We calculate the minimum direct gaps of 11 crystals of two elements with r2SCAN, using the unnamed plane-wave code, and collect the results in the table below. Before these calculations, another method, rVV10, relaxed the structures. The mean atomic mass is not a result of the calculations. It follows directly from the formula.

\begin{tabular}{lrr}
\hline
crystal & minimum direct gap (eV) & mean atomic mass (u) \\
\hline
BN (P6\_3/mmc) & 4.157 & 12.41 \\
AsP3 (Cm) & 0.209 & 41.96 \\
BN (P-6m2) & 5.040 & 12.41 \\
CrCl3 (R-3) & 2.662 & 39.59 \\
ScCl3 (R-3) & 4.191 & 37.83 \\
BAs (Fmm2) & 0.883 & 42.87 \\
SnS2 (CdI2 type) & 1.712 & 60.94 \\
GaN (P6\_3/mmc) & 1.858 & 41.87 \\
SiC (zinc blende) & 5.014 & 20.05 \\
SnSe (Pnma) & 1.200 & 98.84 \\
FeCl3 (R-3) & 1.536 & 40.55 \\
\hline
\end{tabular}

BN (P-6m2) has the largest minimum direct gap in the table, 5.040 eV, and AsP3 has the smallest, 0.209 eV. As the mean atomic mass rises, the minimum direct gap tends to fall. SnS2 does not fit this tendency: its mean atomic mass is higher than that of AsP3 (60.94 u against 41.96 u), yet its minimum direct gap is larger, 1.712 eV against 0.209 eV. The mean minimum direct gap is 3.685 eV for the 3 crystals that contain nitrogen and 2.176 eV for the rest.